### Computed maximum atomic spin moment and gap between filled and empty levels for antimony-doped crystals

The table brings together 13 antimony-doped crystals and their maximum atomic spin moment and gap between filled and empty levels, every figure the result of a calculation with PBEsol, run in VASP 6.6.1.

```
crystal	crystal structure	defect	max. spin moment of an atom (μB)	gap between filled and empty levels (eV)
Sn3Se5S	–	Sb-doped, sheet, cell of 27 atoms	0.14	0.000
RbLiS	P4/nmm	Sb-doped, cell of 24 atoms	0.27	0.000
Cs2MgZnF6	Fm-3m	Sb-doped, cell of 40 atoms	0.35	0.000
Mg2ZnSe2S	Cmc2_1	Sb-doped, cell of 48 atoms	0.25	0.334
BeO	P4_2/mnm	Sb-doped, cell of 64 atoms	0.30	0.707
Mg2PN3	Cmc2_1	Sb-doped, cell of 48 atoms	0.25	0.345
Ca2Mn3O8	C2/m	Sb-doped, cell of 26 atoms	2.68	0.000
Si2GeO6	C2	Sb-doped, cell of 36 atoms	0.22	0.642
Bi2SiO5	Cmc2_1	Sb-doped, cell of 32 atoms	0.18	0.114
Si2GeSnO8	C2	Sb-doped, cell of 48 atoms	0.21	0.528
WTeSe	–	Sb-doped, sheet, cell of 36 atoms	0.09	0.000
Bi2S3	–	Sb-doped, sheet, cell of 30 atoms	0.23	0.369
SiO2	P6_322	Sb-doped, cell of 36 atoms	0.24	0.476
```

Plotting the gap between filled and empty levels against the maximum atomic spin moment for these crystals would give a scatter with no clear trend. Sb-doped Ca2Mn3O8 has the largest maximum atomic spin moment in the table, 2.68 μB, and Sb-doped WTeSe the smallest maximum atomic spin moment, 0.09 μB.